### Densities of states near the Fermi level of crystals that contain copper

For 21 crystals that contain copper I computed the densities of states near the Fermi level with r2SCAN in VASP 6.6.1, and the results are collected in the table below. The crystal structures were relaxed beforehand with PBE. The mean atomic mass given in the table is derived from the formula alone.

| crystal | structure | DOS within 0.2 eV of the Fermi level (states/eV per atom) | mean atomic mass (u) |
|---|---|---|---|
| Al2CoCu | P-6m2 | 0.500 | 44.1 |
| NiCuMo | P3m1 | 1.097 | 72.7 |
| Al3NiCuIr | P4mm | 0.217 | 65.9 |
| CuPd3 | Pmmm | 1.330 | 95.7 |
| CuO | P4_2/mmc | 0.551 | 39.8 |
| Al5CuMo2 | P4/mmm | 0.101 | 48.8 |
| TiAlCoCu | P4mm | 0.656 | 49.3 |
| V2CuAuSe4 | P-6m2 | 0.507 | 84.8 |
| CoCu | R-3m | 0.522 | 61.2 |
| Al6CuRu2 | C2/m | 0.201 | 47.5 |
| MgAl2Cu | Cmcm | 0.266 | 35.5 |
| NiCuAgSn | F-43m | 0.392 | 87.2 |
| InCuO2 | P3m1 | 0.425 | 52.6 |
| Cu3TeC | Amm2 | 0.467 | 66.0 |
| Ni5Cu3 | I4/mmm | 0.928 | 60.5 |
| InCuSO | Pmm2 | 0.144 | 56.6 |
| Cu2PbPN | P4/mmm | 0.622 | 75.9 |
| ZnCu | CsCl type | 0.242 | 64.5 |
| ZrCuPb | P6_3/mmc | 0.354 | 120.7 |
| CaCu2PbSe4 | P4/mmm | 0.299 | 86.3 |
| Cu3HgC | Pm-3m | 0.283 | 80.6 |

Looking at the density of states near the Fermi level, the extremes are CuPd3 at 1.330 states/eV per atom and Al5CuMo2 at 0.101 states/eV per atom. In this table the mean atomic mass and the density of states near the Fermi level show no clear relation to each other. Al5CuMo2 and TiAlCoCu are close in mean atomic mass (48.8 u compared with 49.3 u) while their density of states near the Fermi level values, 0.101 states/eV per atom and 0.656 states/eV per atom, are well apart.